The electron–phonon coupling constant, phonon-limited resistivity at 300 K and density given here for 10 crystals of space group Cmmm were obtained by calculation, using r2SCAN as implemented in the unnamed plane-wave code.

```
crystal    electron–phonon coupling λ  resistivity from phonons at 300 K (μΩ cm)  density (g/cm³)
Al7Ag                           0.417                                        5.8            3.803
Al7Ir                           0.477                                       14.1            5.267
NbAl6W                          0.582                                       47.7            5.959
Y3ZrN4                          0.341                                       16.5            6.211
Zr4C3O                          0.396                                       17.6            6.744
V5Ru                            0.576                                       15.6            7.480
NbWSi2Ge2                       0.236                                       14.8            8.948
NiCu3                           0.095                                        2.9            9.308
ZrHf3C4                         0.193                                       15.0           11.084
Ta5Mo                           0.802                                       18.8           15.735
```

The highest density in the table belongs to Ta5Mo, at 15.735 g/cm³. The lowest belongs to Al7Ag, at 3.803 g/cm³. There is no clear connection between the electron–phonon coupling constant and the density among these crystals. For the 3 crystals in the table that contain aluminium, the density averages 5.010 g/cm³, while the remaining crystals average 9.359 g/cm³.